Maximum atomic spin moments across crystals of three elements, computed values

For 7 crystals of three elements we computed the maximum atomic spin moments with vdW-DF-C09 in SIESTA, and the results are collected in the table. The crystal structures were relaxed beforehand with PBE, a different method from the one used for these values. Unlike the other columns, the mean atomic mass needs no calculation. It follows from the formula.

```
crystal           max. spin moment of an atom (μB)  mean atomic mass (u)
LiFeAs (P4/nmm)                               0.33                  45.9
FeHSe2 (Pnnm)                                 0.96                  53.7
Rb2ReF6 (P-3m1)                               2.20                  52.3
Fe2Co2Ni (C2/m)                               2.61                  57.6
ZnCr2S4 (spinel)                              2.85                  42.5
MnNiH4 (Cmmm)                                 3.02                  19.6
BiFeO3 (R3m)                                  3.64                  62.6
```

Knowing the maximum atomic spin moment of a crystal in this table tells you little about its mean atomic mass. Sorted from the largest maximum atomic spin moment to the smallest maximum atomic spin moment, the list starts with BiFeO3 at 3.64 μB and ends with LiFeAs at 0.33 μB.